### Point defects in crystals that contain manganese compared by maximum atomic spin moment and gap between filled and empty levels

The table below lists 11 point defects in crystals that contain manganese with their maximum atomic spin moment and gap between filled and empty levels, all of them calculated with WC in SIESTA. The starting point is a set of structures relaxed with PBEsol, a different method from the one behind these results.

```
crystal    crystal structure                                                     defect  max. spin moment of an atom (μB)  gap between filled and empty levels (eV)
MnBi2Te4                   –  Bi-on-Te antisite (next to 3 Mn), sheet, cell of 28 atoms                              4.47                                     0.000
MnS                     R-3m                                 Ag-doped, cell of 28 atoms                              4.08                                     0.000
LiMnO2                  Fddd                           H interstitial, cell of 33 atoms                              4.22                                     0.174
K6MnO4                P6_3mc                               Mn vacancy, cell of 43 atoms                              4.02                                     0.016
MnNiF4                  Cmmm                               Ni vacancy, cell of 23 atoms                              4.12                                     0.000
Mn3Cd2Te5                R3m                                 Bi-doped, cell of 30 atoms                              4.73                                     0.048
K2MnF4                I4/mmm                  F vacancy (6-fold site), cell of 27 atoms                              4.78                                     0.436
BaMnO3      cubic perovskite                           O interstitial, cell of 41 atoms                              2.46                                     0.079
Mn2FeCuO6                 R3                               Cu vacancy, cell of 39 atoms                              3.74                                     0.000
MnCuO2                   P-1                                 Ag-doped, cell of 32 atoms                              3.42                                     0.384
Ba2TiMnO6              Fm-3m                                 Na-doped, cell of 40 atoms                              2.34                                     0.000
```

Knowing the maximum atomic spin moment of a crystal here doesn't tell you much about its gap between filled and empty levels, since the two aren't related in any obvious way. For Bi-doped Mn3Cd2Te5 and the F vacancy in K2MnF4 the maximum atomic spin moment barely differs (4.73 μB, 4.78 μB), whereas the gap between filled and empty levels clearly does (0.048 eV, 0.436 eV).